## Minimum direct gap and formation energy of crystals of space group P1

This table holds calculated minimum direct gap and formation energy for 9 crystals of space group P1. The method is PBE, and the program is CP2K. Unlike the other columns, the mean atomic mass is taken from the formula alone.

```
crystal      minimum direct gap (eV)  formation energy (eV/atom)  mean atomic mass (u)
SiO2                            6.24                      −2.675                 20.03
Al5GaWO12                       3.15                      −2.582                 30.55
LuYAl6O12                       3.95                      −3.012                 30.89
Al5InWO12                       3.06                      −2.537                 32.92
Y2AlGa2InN6                     2.24                      −0.877                 45.26
PtSi3P2                         1.16                      −0.425                 56.88
ZrHf3O8                         4.35                      −3.572                 62.89
Zr3HfSe8                        0.77                      −1.259                 90.33
CsSrI3                          3.87                      −1.807                120.25
```

Crystals with a higher formation energy mostly have a smaller minimum direct gap. Compare SiO2 and LuYAl6O12. The formation energy of SiO2 is higher, −2.675 eV/atom against −3.012 eV/atom, but its minimum direct gap is larger: 6.24 eV against 3.95 eV. The minimum direct gap ranges from 0.77 eV for Zr3HfSe8 up to 6.24 eV for SiO2. Split the table: 5 crystals contain oxygen. Their mean minimum direct gap is 4.15 eV, against 2.01 eV for the rest.